# Formation energies in a set of crystals of two elements

Using PBE in CP2K, the formation energies were calculated for 10 crystals of two elements, and these values make up the table below. It should be said that the mean atomic mass does not come from the calculations but simply from the formula of each crystal.

| crystal | mean atomic mass (u) | formation energy (eV/atom) |
|---|---|---|
| W4Mo (Fmmm) | 166.3 | 0.00 |
| Rh3Ir (Cu3Au type) | 125.2 | 0.00 |
| AlIn6 (C2/m) | 102.3 | 0.06 |
| NiW3 (Fm-3m) | 152.6 | 0.27 |
| Al3Ir (Cu3Au type) | 68.3 | -0.45 |
| PdIr (WC type) | 149.3 | 0.20 |
| CdTe (zinc blende) | 120.0 | -0.47 |
| ScB2 (P6/mmm) | 22.2 | -0.86 |
| SrH2 (fluorite) | 29.9 | -0.54 |
| ZnP2 (P2_1/c) | 42.4 | -0.29 |

The two ends of the range of formation energy are NiW3, with the highest formation energy of 0.27 eV/atom, and ScB2, with the lowest formation energy of -0.86 eV/atom. In most cases, the crystals with a higher mean atomic mass are also the ones whose formation energy is higher, so the two properties tend to rise together. W4Mo does not follow this trend, however: its mean atomic mass is higher than that of PdIr (166.3 u against 149.3 u), yet its formation energy, 0.00 eV/atom, is lower than the 0.20 eV/atom of PdIr. The same kind of deviation also appears for CdTe and ZnP2. Although CdTe has the higher mean atomic mass, with 120.0 u compared to 42.4 u for ZnP2, its formation energy is lower, at -0.47 eV/atom against -0.29 eV/atom.